Crystals that contain nickel: density and density of states near the Fermi level

Calculated values of density and density of states near the Fermi level for 6 crystals that contain nickel are collected in the table. The calculations used LDA in GPAW. Unlike the other columns, the mean atomic mass comes from the formula, not from the calculations.

```
crystal       structure  mean atomic mass (u)  density (g/cm³)  DOS within 0.2 eV of the Fermi level (states/eV per atom)
AlCoNi     half-Heusler                  48.2             6.22                                                        1.6
Ni2SiGe          Pmc2_1                  54.5             7.45                                                        0.3
Al3NiIrRu          P4mm                  72.2             9.58                                                        0.3
NiCu2Sn              Pm                  76.1             9.87                                                        0.4
LuNiPtSi2          I4mm                  97.0            10.62                                                        0.4
NiPtGe2          Pmc2_1                  99.8            11.61                                                        0.3
```

Ranking the crystals by mean atomic mass gives the same sequence as ranking them by density, with no exception. With 11.61 g/cm³, NiPtGe2 has the highest density in the table, while AlCoNi has the lowest, 6.22 g/cm³.